The following table contains the band gaps of 11 crystals of three elements. These values were obtained by calculation with LDA, run in GPAW. These calculations were based on structures that had earlier been relaxed with r2SCAN+rVV10. Unlike the other columns, the mean atomic mass was taken from the formula rather than calculated.

```
crystal   structure  mean atomic mass (u)  band gap (eV)
ReMo3Te8       Pmm2                124.57          0.000
MoSnTe4        P2/m                120.84          0.000
PtMoSe4        C2/m                101.15          0.000
CdGeO2         P4mm                 54.26          0.407
NiPS3          C2/m                 37.17          0.256
GaPN2         P-62m                 32.18          0.000
GeSiC2          R3m                 31.18          1.177
GaBN2          Aem2                 27.14          2.643
AlBP2         P-3m1                 24.93          0.000
AlB2N3           Cm                 15.10          2.012
AlB2N3         Fmm2                 15.10          2.740
```

On the whole, where the band gap was larger, the mean atomic mass was lower. One exception was CdGeO2, whose band gap of 0.407 eV was larger than the 0.000 eV of AlBP2, while its mean atomic mass, 54.26 u, was higher than that of AlBP2, 24.93 u. The 4 crystals that contain boron had a mean band gap of 1.849 eV, compared with 0.263 eV for the others.